## Comparison of point defects in crystals that contain tantalum by calculated maximum atomic spin moment and gap between filled and empty levels

Calculations with r2SCAN in the unnamed plane-wave code were carried out for 6 point defects in crystals that contain tantalum. The resulting maximum atomic spin moment and gap between filled and empty levels are summarized in the table. The calculations were carried out on structures that had already been relaxed with PBE.

| crystal | crystal structure | defect | max. spin moment of an atom (μB) | gap between filled and empty levels (eV) |
|---|---|---|---|---|
| Li2TaNbO6 | R3 | Li vacancy (site 1 of 2), cell of 39 atoms | 0.07 | 0.0 |
| TaAlN2O | Cc | W-doped, cell of 30 atoms | 0.25 | 0.9 |
| LaYTa2O8 | C2 | Zr-doped, cell of 48 atoms | 0.34 | 0.2 |
| YTaO4 | P2/c | Y vacancy, cell of 23 atoms | 0.47 | 0.4 |
| TaNbO5 | P2_1/m | N-doped, cell of 28 atoms | 0.59 | 1.6 |
| Ta2O5 | Cmmm | N-doped, cell of 28 atoms | 0.63 | 1.2 |

- The largest gap between filled and empty levels in the table is found for N-doped TaNbO5 (1.6 eV), and the smallest gap between filled and empty levels for the Li vacancy in Li2TaNbO6 (0.0 eV).
- In most cases, the maximum atomic spin moment is larger where the gap between filled and empty levels is larger.
- The tendency does not hold for W-doped TaAlN2O and Zr-doped LaYTa2O8. With a gap between filled and empty levels of 0.9 eV, W-doped TaAlN2O exceeds Zr-doped LaYTa2O8 (0.2 eV), but its maximum atomic spin moment, 0.25 μB, is smaller than that of Zr-doped LaYTa2O8, 0.34 μB.